I ran PET-OMat-S calculations in UPET for 10 crystals of space group Pmn2_1 that contain nitrogen, and the table below gives the maximum zone-centre phonon frequency without LO shift and lattice parameter c that came out of them. The mean atomic mass follows from the formula of each crystal and is not one of the calculated results.

```json
[
  {"crystal": "TiSiN", "mean atomic mass (u)": 29.99, "max. phonon at Γ, no LO shift (cm⁻¹)": 550.52, "c (Å)": 5.0912},
  {"crystal": "FeCoN", "mean atomic mass (u)": 42.93, "max. phonon at Γ, no LO shift (cm⁻¹)": 561.43, "c (Å)": 4.5402},
  {"crystal": "Ga2PN", "mean atomic mass (u)": 46.11, "max. phonon at Γ, no LO shift (cm⁻¹)": 549.12, "c (Å)": 5.7665},
  {"crystal": "VMo2N3", "mean atomic mass (u)": 47.48, "max. phonon at Γ, no LO shift (cm⁻¹)": 647.70, "c (Å)": 4.8982},
  {"crystal": "ZrTiN", "mean atomic mass (u)": 51.03, "max. phonon at Γ, no LO shift (cm⁻¹)": 537.43, "c (Å)": 5.1806},
  {"crystal": "RuAsN", "mean atomic mass (u)": 63.33, "max. phonon at Γ, no LO shift (cm⁻¹)": 597.02, "c (Å)": 4.7294},
  {"crystal": "In2PN", "mean atomic mass (u)": 68.66, "max. phonon at Γ, no LO shift (cm⁻¹)": 467.71, "c (Å)": 6.2779},
  {"crystal": "Ta2VN3", "mean atomic mass (u)": 75.81, "max. phonon at Γ, no LO shift (cm⁻¹)": 679.80, "c (Å)": 5.0122},
  {"crystal": "TiWN", "mean atomic mass (u)": 81.90, "max. phonon at Γ, no LO shift (cm⁻¹)": 631.77, "c (Å)": 4.7268},
  {"crystal": "ZrHfN", "mean atomic mass (u)": 94.57, "max. phonon at Γ, no LO shift (cm⁻¹)": 502.49, "c (Å)": 5.3805}
]
```

The highest maximum zone-centre phonon frequency without LO shift belongs to Ta2VN3 and the lowest maximum zone-centre phonon frequency without LO shift belongs to In2PN, with values of 679.80 cm⁻¹ and 467.71 cm⁻¹. The lattice parameter c tends to move opposite to the maximum zone-centre phonon frequency without LO shift, in the sense that crystals whose maximum zone-centre phonon frequency without LO shift is higher mostly have a smaller lattice parameter c. An example that does not follow the pattern is Ta2VN3, whose maximum zone-centre phonon frequency without LO shift of 679.80 cm⁻¹ exceeds the 561.43 cm⁻¹ of FeCoN, while the lattice parameter c of Ta2VN3 (5.0122 Å) is larger than that of FeCoN (4.5402 Å).